### Formation energy, density and mean nearest-neighbour distance of crystals that contain sulfur

Calculated values only: formation energy, density and mean nearest-neighbour distance of 11 crystals that contain sulfur, obtained with UPET at the PET-MAD-S 1.6+D3(BJ) level. Unlike the other columns, the mean atomic mass needs no calculation, only the formula.

| crystal | mean atomic mass (u) | formation energy (eV/atom) | density (g/cm³) | mean nearest-neighbour distance (Å) |
|---|---|---|---|---|
| ZrHf3Se7S (Cm) | 101 | −1.5982 | 6.73 | 2.63 |
| SbSI (Pnma) | 94 | −0.5409 | 5.19 | 2.69 |
| ZrHf2Se3S3 (P3m1) | 87 | −1.7267 | 6.03 | 2.60 |
| Cd3SeS2 (P3m1) | 80 | −0.8117 | 5.11 | 2.55 |
| ZnCd3TeS3 (R3m) | 78 | −0.7758 | 5.09 | 2.46 |
| Mg2Cd2SeS3 (Pmm2) | 56 | −1.2389 | 3.81 | 2.49 |
| Be2Cd2SeS3 (Pmm2) | 52 | −0.9302 | 4.40 | 2.30 |
| As2S3 (P2_1/c) | 49 | −0.2439 | 3.45 | 2.27 |
| Cu2SiS3 (Cmc2_1) | 42 | −0.6100 | 4.05 | 2.17 |
| Si2SeS3 (Cm) | 39 | −0.7438 | 2.51 | 2.16 |
| AlPS4 (I222) | 31 | −0.7632 | 2.10 | 2.09 |

The density ranges from 2.10 g/cm³ for AlPS4 to 6.73 g/cm³ for ZrHf3Se7S. In general, density and mean atomic mass go up together here, with a few departures.

Not every pair fits. ZrHf2Se3S3 has 6.03 g/cm³ for the density and SbSI has 5.19 g/cm³, but the mean atomic mass of ZrHf2Se3S3 (87 u) is lower than that of SbSI (94 u). More room per atom (30.0 Å³ against 23.9 Å³) makes SbSI less dense than ZrHf2Se3S3, even though its atoms are heavier. That follows from density being mean atomic mass divided by volume per atom.